# Table: band gaps of crystals of space group P-6m2

Below: band gaps for 9 crystals of space group P-6m2, as calculated with revTPSS in VASP. Before these runs, the structures had been relaxed using r2SCAN. The column for mean atomic mass came from the chemical formula alone, not from any calculation.

| crystal | band gap (eV) | mean atomic mass (u) |
|---|---|---|
| W4Mo3N7 | 0.000 | 80.1 |
| Cd2AsI | 0.000 | 106.7 |
| W4MoN5 | 0.000 | 90.1 |
| Co4AsC2Cl | 0.000 | 46.3 |
| NaCa4AsO3 | 0.993 | 34.0 |
| KCa4AsO3 | 1.440 | 35.8 |
| RbCa4AsO3 | 1.527 | 41.0 |
| CsCa4AsO3 | 1.664 | 46.2 |
| Sc2AlInO6 | 2.554 | 32.8 |

A higher mean atomic mass tended to go with a smaller band gap in this table. CsCa4AsO3 and NaCa4AsO3 were one exception. Although CsCa4AsO3 had the higher mean atomic mass (46.2 u, against 34.0 u for NaCa4AsO3), its band gap of 1.664 eV was larger than the 0.993 eV of NaCa4AsO3. Whether every one of these crystals can actually be made was not settled by the calculations, and some are known only on paper.